All values below are calculated results, not measurements: electron affinity, band gap and ionisation energy of 8 films with (110) faces, obtained with AM05 using SIESTA 5.4.2. The structures had been relaxed with PBE beforehand.

```
crystal	crystal structure	film	electron affinity (eV)	band gap (eV)	ionisation energy (eV)
MgO(110)	zinc blende	6.5 Å	2.4	2.91	5.268
Ge(110)	diamond	6.1 Å, H-capped	3.3	1.23	4.503
GeSn(110)	zinc blende	8.8 Å, H-capped	3.8	0.61	4.397
GePb(110)	zinc blende	4.6 Å	3.8	0.41	4.225
InCuSe2(110)	I-42d	4.2 Å	3.9	1.36	5.214
ZnSe(110)	zinc blende	12.2 Å	3.9	1.85	5.784
GaAgSe2(110)	I-42d	8.6 Å	4.2	1.39	5.630
SiO2(110)	I-4	12.5 Å	4.3	3.89	8.145
```

In most cases, the crystal with the larger band gap also has the higher ionisation energy. MgO(110) and ZnSe(110) do not fit the tendency. The band gap of MgO(110) is larger (2.91 eV against 1.85 eV), while its ionisation energy is lower (5.268 eV against 5.784 eV). 3 of the crystals contain germanium. Their mean band gap is 0.75 eV, compared with 2.28 eV for the rest.